**Shear modulus and formation energy across crystals of space group C2/c that contain germanium**

For 8 crystals of space group C2/c that contain germanium I calculated the shear modulus and formation energy with MACE-MPA-0, using MACE. The results are in the table below.

| crystal | shear modulus (GPa) | formation energy (eV/atom) |
|---|---|---|
| CoNiRuGe6 | 32.35 | -0.15 |
| Au2GeO2 | 17.15 | -0.50 |
| Cu2GeO2 | 23.03 | -0.77 |
| GeSnO3 | 30.61 | -1.62 |
| Ga2Ge2O7 | 48.43 | -1.89 |
| Ga2GeO5 | 58.27 | -1.90 |
| SiGe2SnO8 | 127.91 | -1.98 |
| Sc2GeO5 | 61.18 | -3.04 |

Shear modulus ranges from 17.15 GPa for Au2GeO2 up to 127.91 GPa for SiGe2SnO8. On the whole, shear modulus falls as formation energy rises in this table, with some exceptions. One exception is CoNiRuGe6: its formation energy is higher than that of Cu2GeO2 (-0.15 eV/atom against -0.77 eV/atom), yet its shear modulus is higher (32.35 GPa against 23.03 GPa).